The maximum atomic spin moments in the following table were computed in Quantum ESPRESSO with PBEsol, for 13 crystals that contain oxygen. The mean atomic mass needs no calculation of this kind, since it follows from the formula of each crystal.

| crystal | structure | mean atomic mass (u) | max. spin moment of an atom (μB) |
|---|---|---|---|
| NiN2O6 | Pa-3 | 20.30 | 1.6 |
| VO2 | fluorite | 27.65 | 0.9 |
| V2CrInO8 | C2/m | 33.06 | 2.2 |
| CrGaO3 | R32 | 33.94 | 2.2 |
| KMgNiIO6 | P312 | 34.50 | 1.5 |
| Nb3VO8 | C2/m | 38.14 | 1.5 |
| Sr3VMnO8 | R3m | 38.21 | 1.4 |
| TiFe2PbO6 | R3 | 46.28 | 3.5 |
| Ba2VSbO6 | Fm-3m | 54.34 | 1.5 |
| MnCd3O4 | Pm-3m | 57.02 | 4.2 |
| La4FeCuO8 | Cmmm | 57.36 | 2.5 |
| Ba6VSiO10 | I-42m | 59.06 | 0.6 |
| Ba2MnCdO4 | P4/mmm | 63.25 | 2.3 |

MnCd3O4 has the largest maximum atomic spin moment in the table, 4.2 μB, and Ba6VSiO10 the smallest, 0.6 μB. The mean atomic mass does not follow the maximum atomic spin moment in any obvious pattern here. For the 6 crystals that contain vanadium, the average maximum atomic spin moment is 1.4 μB. For all the others it is 2.5 μB.